## Calculated change in volume per atom, distance to the site's neighbours and substitution energy for lead-doped crystals that contain nitrogen

Listed below are the change in volume per atom, distance to the site's neighbours and substitution energy of 11 lead-doped crystals that contain nitrogen, as calculated with PBEsol in VASP.

| crystal | crystal structure | defect | change in volume (%) | mean distance to neighbours (Å) | substitution energy (eV) |
|---|---|---|---|---|---|
| YSc2N3 | Pmmm | Pb-doped, cell of 24 atoms | −0.32 | 2.3408 | 6.1 |
| YGaN2 | P-4m2 | Pb-doped, cell of 32 atoms | 0.40 | 2.2376 | 4.5 |
| Al2GaIn2N5 | R3m | Pb-doped, cell of 30 atoms | 1.47 | 2.2240 | 2.4 |
| ZrHfN2 | P-6m2 | Pb-doped, cell of 36 atoms | 2.41 | 2.4761 | 6.9 |
| TaNb2VN4 | Pmm2 | Pb-doped, cell of 32 atoms | 2.56 | 2.3575 | 7.6 |
| TiNbCN | P4/mmm | Pb-doped, cell of 32 atoms | 2.79 | 2.2662 | 8.2 |
| GaInN2 | I-42d | Pb-doped, cell of 32 atoms | 3.45 | 2.2025 | 3.3 |
| Ga3InN4 | P3m1 | Pb-doped, cell of 32 atoms | 3.48 | 2.2074 | 3.6 |
| HfTa2Nb3N6 | Amm2 | Pb-doped, cell of 24 atoms | 4.01 | 2.4342 | 5.9 |
| InAlN2 | R3m | Pb-doped, cell of 28 atoms | 4.02 | 2.3184 | 4.3 |
| Ga3AlN4 | Pm | Pb-doped, cell of 32 atoms | 4.12 | 2.2586 | 6.0 |

The substitution energy is highest for Pb-doped TiNbCN (8.2 eV) and lowest for Pb-doped Al2GaIn2N5 (2.4 eV). Crystals with a higher substitution energy mostly have a larger distance to the site's neighbours as well. An exception: Pb-doped TiNbCN has a substitution energy of 8.2 eV and Pb-doped HfTa2Nb3N6 one of 5.9 eV, so the substitution energy of Pb-doped TiNbCN is higher. Even so, the distance to the site's neighbours of Pb-doped TiNbCN (2.2662 Å) is smaller than that of Pb-doped HfTa2Nb3N6 (2.4342 Å). Among the entries, 4 crystals contain indium. Their substitution energy averages 3.4 eV, and that of the other crystals 6.5 eV. These are neutral defects. Their energies are calculated for atoms exchanged with the pure elements.